## Calculated density of states near the Fermi level and work function of films with (100) faces

For 11 films with (100) faces, the density of states near the Fermi level and work function were calculated with SCAN using GPAW 26.7.0, and the results are collected in the following table. The crystal structures were relaxed beforehand with a different method, PBE.

\begin{tabular}{lrrrr}
\hline
crystal & crystal structure & film & DOS within 0.2 eV of the Fermi level (states/eV per atom) & work function (eV) \\
\hline
Pt5Re2Mo3(100) & – & 11 Å, Re at the surface & 0.71 & 5.49 \\
Al2NiPt(100) & Pmn2\_1 & 8.3 Å & 0.43 & 4.90 \\
Ta5As3P2(100) & – & 9 Å, P at the surface & 0.54 & 4.80 \\
Ta5Ge2As3(100) & – & 9 Å, Ge at the surface & 0.60 & 4.76 \\
TiGa3(100) & I4/mmm & 5.7 Å & 0.80 & 4.42 \\
TiTa2NbSi4(100) & – & 7 Å, Nb at the surface & 0.68 & 4.15 \\
Ti5Cu3Ag2(100) & – & 8 Å, Ag at the surface & 0.96 & 3.76 \\
TaV(100) & Cmmm & 9.6 Å & 1.03 & 3.75 \\
NaAlGe(100) & P4/nmm & 6.3 Å & 0.29 & 3.72 \\
TiCu(100) & P4/nmm & 9.4 Å & 0.79 & 3.65 \\
HfTiN2(100) & P4/nmm & 7.8 Å & 0.52 & 3.58 \\
\hline
\end{tabular}

For the crystals listed, the work function and the density of states near the Fermi level appear to vary independently of each other. Although NaAlGe(100) and TiCu(100) are almost equal in work function, at 3.72 eV and 3.65 eV, their density of states near the Fermi level differs markedly: 0.29 states/eV per atom against 0.79 states/eV per atom.